**Table of longitudinal speed of sound, Young's modulus and mean nearest-neighbour distance for crystals of three elements**

I ran MACE-MPA-0+D3(BJ) calculations in MACE 0.3.16 for 8 crystals of three elements. The table gives their longitudinal speed of sound, Young's modulus and mean nearest-neighbour distance.

```
crystal	structure	longitudinal speed of sound (km/s)	Young's modulus (GPa)	mean nearest-neighbour distance (Å)
NaLi2Sb	P6_3mc	4.4	50.0	2.8061
YSc2N3	Immm	8.8	350.2	2.2634
BaSr4O5	Immm	5.5	134.4	2.5614
In3SbAs2	Cmc2_1	3.7	51.0	2.6803
NaTaO3	R-3	4.7	114.0	2.0106
Li2SnS3	Cmc2_1	4.4	40.7	2.3763
ScGa3O6	R3	7.2	205.7	1.9501
Ga3InSb4	P-43m	3.8	58.9	2.6825
```

- The highest Young's modulus belongs to YSc2N3, with 350.2 GPa. The lowest belongs to Li2SnS3, with 40.7 GPa.
- Crystals with a higher longitudinal speed of sound mostly have a higher Young's modulus as well. It is a tendency, not a strict rule.
- Li2SnS3 is one case that doesn't fit. Its longitudinal speed of sound of 4.4 km/s is higher than the 3.7 km/s of In3SbAs2. Its Young's modulus of 40.7 GPa is lower than the 51.0 GPa of In3SbAs2.
- Split the table by whether the crystals contain antimony. The 3 that do average 53.3 GPa in Young's modulus, the others 169.0 GPa.